## Minimum direct gap, effective hole mass and effective electron mass for a set of crystals that contain arsenic

Values of minimum direct gap, effective hole mass and effective electron mass were computed with SCAN in VASP for 10 crystals that contain arsenic. They are listed below. Structural relaxation had been carried out beforehand with r2SCAN. The mean atomic mass given in the table is obtained from the formula, not from the calculations.

```
crystal     structure  minimum direct gap (eV)  mean atomic mass (u)  hole mass (mₑ)  electron mass (mₑ)
SnAs2H5CI3       Amm2                    1.375                  55.5           0.838                 0.5
Al4CdAs4S         R3m                    1.980                  55.2           0.315                 0.3
Al4As3P          Pmm2                    1.726                  45.5           0.315                 0.3
Zn2Ge2AsP3         C2                    1.427                  55.5           0.203                 0.2
Cs2SnAs2         Ibam                    1.461                 106.9           1.008                 0.2
Rb2SnAs2         Ibam                    1.360                  87.9           1.173                 0.2
K2SnAs2          Ibam                    1.379                  69.3           1.395                 0.2
Al4Sb3As          R3m                    0.726                  68.5           0.204                 0.1
Al5B2As7          R3m                    0.683                  48.6           0.219                 0.1
AlGa2SbAs2         Cm                    0.745                  73.0           0.119                 0.1
```

Of all crystals in the table, Al4CdAs4S has the largest minimum direct gap, at 1.980 eV. Al5B2As7 has the smallest, at 0.683 eV. Crystals with a larger minimum direct gap mostly also have a larger effective electron mass. One exception is Cs2SnAs2. Its minimum direct gap is larger than that of SnAs2H5CI3 (1.461 eV against 1.375 eV), but its effective electron mass, 0.2 mₑ, is smaller than that of SnAs2H5CI3, 0.5 mₑ. For SnAs2H5CI3 and K2SnAs2, the minimum direct gap is nearly the same (1.375 eV, 1.379 eV), whereas the effective electron mass is 0.5 mₑ for SnAs2H5CI3 and 0.2 mₑ for K2SnAs2. The minimum direct gap does not change monotonically along K2SnAs2 1.379 eV, Rb2SnAs2 1.360 eV, Cs2SnAs2 1.461 eV, although only one element is replaced by the members of its group.